Crystals that contain sodium: volume per atom and density

For 7 crystals that contain sodium, the table gives the volume per atom and density that PBEsol calculations in VASP yield. The mean atomic mass in the table follows from the formula rather than from the calculations.

```
crystal   structure  volume per atom (Å³)  mean atomic mass (u)  density (g/cm³)
NaB          P4/mmm                  12.8                 16.90             2.19
NaLa3    Cu3Au type                  33.9                109.93             5.38
NaCl      NiAs type                  22.1                 29.22             2.20
NaI           P2_13                  32.8                 74.95             3.79
Na3Ga         Fm-3m                  26.6                 34.67             2.16
NaSi2P3          Cm                  18.3                 28.68             2.61
NaI              Cm                  33.7                 74.95             3.69
```

The volume per atom ranges from 12.8 Å³ for NaB to 33.9 Å³ for NaLa3. Crystals with a larger volume per atom mostly have a higher mean atomic mass as well.